## Crystals with the half-Heusler structure that contain sulfur compared by band gap and volume per atom

For 7 crystals with the half-Heusler structure that contain sulfur we give the band gap and volume per atom. All values were computed with PBE using GPAW 26.7.0.

| crystal | band gap (eV) | volume per atom (Å³) |
|---|---|---|
| HfSO | 1.29 | 15.8 |
| CeSO | 1.07 | 19.0 |
| ZrSO | 1.16 | 16.0 |
| MoSO | 0.32 | 14.1 |
| LiAgS | 0.49 | 18.1 |
| MnCoS | 0.00 | 13.5 |
| NaLiS | 3.09 | 20.0 |

The largest band gap belongs to NaLiS (3.09 eV) and the smallest to MnCoS (0.00 eV). Crystals with a larger band gap mostly have a larger volume per atom as well. HfSO and CeSO go against this: HfSO has the larger band gap (1.29 eV against 1.07 eV), yet its volume per atom is smaller (15.8 Å³ against 19.0 Å³).